Using UPET at the PET-OMAD-S+D3(BJ) level, I obtained the density and volume per atom of 18 crystals that contain tungsten, as listed below. The mean atomic mass is not a result of my calculations. It follows directly from the formula.

| crystal | structure | mean atomic mass (u) | density (g/cm³) | volume per atom (Å³) |
|---|---|---|---|---|
| W4Se7S | Cm | 110 | 9.8 | 18.550 |
| W4Se7S | Pm | 110 | 9.8 | 18.556 |
| WTeS | P-3m1 | 114 | 9.7 | 19.622 |
| W4TeS7 | P3m1 | 91 | 8.7 | 17.258 |
| Ba2CaWO6 | I4/m | 59 | 6.9 | 14.298 |
| W2Mo2TeSe7 | Pm | 103 | 8.9 | 19.298 |
| W3MoS8 | Imm2 | 75 | 7.6 | 16.472 |
| W2Se3S | P-3m1 | 106 | 9.7 | 18.247 |
| WMo3S8 | Pmm2 | 61 | 6.2 | 16.342 |
| WMoTe2S2 | Cm | 100 | 8.6 | 19.293 |
| WMoSe2S2 | P3m1 | 84 | 7.9 | 17.535 |
| WO2 | R3m | 72 | 10.6 | 11.294 |
| WMoSe4 | P-3m1 | 99 | 8.8 | 18.750 |
| MgWO4 | P2/c | 45 | 7.0 | 10.760 |
| W4Se3S5 | P3m1 | 94 | 9.0 | 17.380 |
| WMo2S6 | P3m1 | 63 | 6.4 | 16.265 |
| TiWO5 | I4mm | 45 | 4.3 | 17.210 |
| WMoSe3S | P3m1 | 91 | 8.4 | 18.112 |

The volume per atom is largest for WTeS, with 19.622 Å³, and smallest for MgWO4, with 10.760 Å³. Crystals with a larger volume per atom mostly have a higher mean atomic mass as well.

Not every pair follows this. For TiWO5 the volume per atom is 17.210 Å³ and for WO2 it is 11.294 Å³, so TiWO5 has the larger volume per atom, yet the mean atomic mass of TiWO5, 45 u, is lower than that of WO2, 72 u. The mean volume per atom is 13.390 Å³ among the 4 crystals that contain oxygen and 17.977 Å³ among the others. For W4TeS7 the volume per atom is 17.258 Å³, for TiWO5 it is 17.210 Å³, nearly the same value. The mean atomic mass, in contrast, is 91 u for W4TeS7 and 45 u for TiWO5.